Calculated maximum zone-centre phonon frequency without LO shift and transverse speed of sound of crystals that contain oxygen

We look at 13 crystals that contain oxygen in this table. The columns hold the maximum zone-centre phonon frequency without LO shift and transverse speed of sound. Every value was calculated with MACE 0.3.16 using MACE-MPA-0.

```
crystal             max. phonon at Γ, no LO shift (cm⁻¹)  transverse speed of sound (km/s)
BeSO4 (I-4)                                      1066.28                              3.69
BaSc2Si2O8 (P-3c1)                               1063.06                              2.85
Ta3NbN4O4 (Cm)                                    923.96                              2.92
NaTiTa2O6 (Fm-3m)                                 861.27                              3.02
ZrGeO4 (C2/m)                                     849.02                              2.33
InPO4 (Cmmm)                                      794.78                              4.26
HfGeSn2O8 (Pmmm)                                  788.15                              3.59
La2ScGaO6 (Fm-3m)                                 776.54                              2.60
Y2ScAlO6 (Cm)                                     771.03                              3.15
Sr2HfTaO6 (P4/mmm)                                680.68                              3.21
HfNbO4 (P-42_1m)                                  647.77                              3.14
HfTaO4 (Cmmm)                                     601.63                              2.60
Zn3CdO4 (R3m)                                     548.65                              2.37
```

Which crystal has the highest maximum zone-centre phonon frequency without LO shift? It is BeSO4, at 1066.28 cm⁻¹. The lowest belongs to Zn3CdO4, at 548.65 cm⁻¹. Look at the maximum zone-centre phonon frequency without LO shift and transverse speed of sound columns side by side. No clear trend appears in this set. Now group the crystals. Take the 4 that contain hafnium. Their maximum zone-centre phonon frequency without LO shift averages 679.56 cm⁻¹. For the rest, the average is 850.51 cm⁻¹.

A word of caution. These calculations do not show whether a crystal can be made. Some of the crystals here exist only on paper.